For 12 crystals of three elements, the density of states near the Fermi level and mean nearest-neighbour distance were calculated with PBEsol using VASP. The results are collected in the following table. The mean atomic mass listed in the table is not a calculated result. It follows directly from the chemical formula.

<table>
<tr><th>crystal</th><th>DOS within 0.2 eV of the Fermi level (states/eV per atom)</th><th>mean atomic mass (u)</th><th>mean nearest-neighbour distance (Å)</th></tr>
<tr><td>Zn3Pt3Sb2 (Pmm2)</td><td>0.393</td><td>128</td><td>2.63</td></tr>
<tr><td>NiPtRu2 (Pmmm)</td><td>1.431</td><td>114</td><td>2.52</td></tr>
<tr><td>CuAgSn (P3m1)</td><td>0.327</td><td>97</td><td>2.68</td></tr>
<tr><td>ZrGe5Sn4 (R3m)</td><td>0.223</td><td>93</td><td>2.59</td></tr>
<tr><td>Ga3Sb2As (P3m1)</td><td>0.035</td><td>88</td><td>2.55</td></tr>
<tr><td>AuSiB (P6_3/mmc)</td><td>0.156</td><td>79</td><td>2.27</td></tr>
<tr><td>PdSiGe (P4/nmm)</td><td>0.468</td><td>69</td><td>2.53</td></tr>
<tr><td>AlCo2Rh (Pmmm)</td><td>1.420</td><td>62</td><td>2.52</td></tr>
<tr><td>Y2NiSi3 (P-6m2)</td><td>0.745</td><td>53</td><td>2.53</td></tr>
<tr><td>AlFeCo2 (P4/mmm)</td><td>0.416</td><td>50</td><td>2.44</td></tr>
<tr><td>TiAlCo (half-Heusler)</td><td>1.177</td><td>45</td><td>2.50</td></tr>
<tr><td>Zn3Cu2O5 (R3m)</td><td>0.542</td><td>40</td><td>1.95</td></tr>
</table>

A larger mean nearest-neighbour distance generally goes together with a higher mean atomic mass in this table. The tendency does not hold for Ga3Sb2As and NiPtRu2. Although the mean nearest-neighbour distance of Ga3Sb2As is larger (2.55 Å, compared with 2.52 Å), its mean atomic mass of 88 u is lower than the 114 u of NiPtRu2. The comparison of Y2NiSi3 with AuSiB gives one more exception. Y2NiSi3 has the larger mean nearest-neighbour distance (2.53 Å, against 2.27 Å for AuSiB), while its mean atomic mass of 53 u is nonetheless lower than the 79 u found for AuSiB.